Computed values: minimum direct gaps of crystals that contain cadmium

In this example, VASP and HSE03 were used to calculate the minimum direct gaps for 8 crystals that contain cadmium, and the results are collected in the table below. These calculations start from structures that had already been relaxed with PBEsol. Only the mean atomic mass is not calculated here. It is simply derived from the formula of each crystal.

\begin{tabular}{lrrr}
\hline
crystal & structure & mean atomic mass (u) & minimum direct gap (eV) \\
\hline
Mg2Cd3Te5 & Imm2 & 102.4 & 2.020 \\
CdS & zinc blende & 72.2 & 1.980 \\
CdZnS2 & R3m & 60.5 & 2.304 \\
Cd2TeSe & R3m & 107.8 & 0.914 \\
CdSe & wurtzite & 95.7 & 1.435 \\
Zn2CdS3 & I-4m2 & 56.6 & 2.634 \\
CdSb2 & Pna2\_1 & 118.6 & 1.138 \\
CdP2 & Pna2\_1 & 58.1 & 2.328 \\
\hline
\end{tabular}

A quick scan shows that the minimum direct gap ranges from 0.914 eV for Cd2TeSe up to 2.634 eV for Zn2CdS3. Next, compare minimum direct gap and mean atomic mass. In this table, a larger minimum direct gap usually goes along with a lower mean atomic mass. Exceptions do occur, such as Mg2Cd3Te5 compared with CdS. With 2.020 eV against 1.980 eV, Mg2Cd3Te5 has the larger minimum direct gap, but its mean atomic mass (102.4 u) is higher than that of CdS (72.2 u). Splitting the table into two groups helps. Those that contain sulfur, 3 crystals in all, average 2.306 eV in minimum direct gap, compared with 1.567 eV for the rest.